**Crystals of space group F-43m: elastic constant C11, Poisson's ratio and Young's modulus**

This table holds calculated elastic constant C11, Poisson's ratio and Young's modulus for 10 crystals of space group F-43m. The method was PBEsol, and the program was Quantum ESPRESSO.

| crystal | C11 (GPa) | Poisson's ratio | Young's modulus (GPa) |
|---|---|---|---|
| Be5Pt | 412 | 0.134 | 384 |
| Si4GePbN8 | 373 | 0.236 | 394 |
| ZnAl4CdO8 | 261 | 0.317 | 211 |
| TiAl2Ru | 193 | 0.355 | 150 |
| TiSiO4 | 140 | 0.397 | 72 |
| HfSiO4 | 132 | 0.408 | 62 |
| LiAgPtSn | 119 | 0.421 | 56 |
| Li2PtSb | 106 | 0.339 | 87 |
| TlAgGeF6 | 67 | 0.419 | 22 |
| Na2LiPb | 24 | 0.303 | 23 |

The elastic constant C11 is highest for Be5Pt and lowest for Na2LiPb. Broadly, Young's modulus rises with elastic constant C11.

HfSiO4 and Li2PtSb go against this tendency. The elastic constant C11 of HfSiO4 is 132 GPa and that of Li2PtSb is 106 GPa, but the Young's modulus of HfSiO4, 62 GPa, is lower than that of Li2PtSb, 87 GPa. Split by whether they contain lithium, the crystals give mean elastic constants C11 of 83 GPa for the 3 that do and 225 GPa for the others.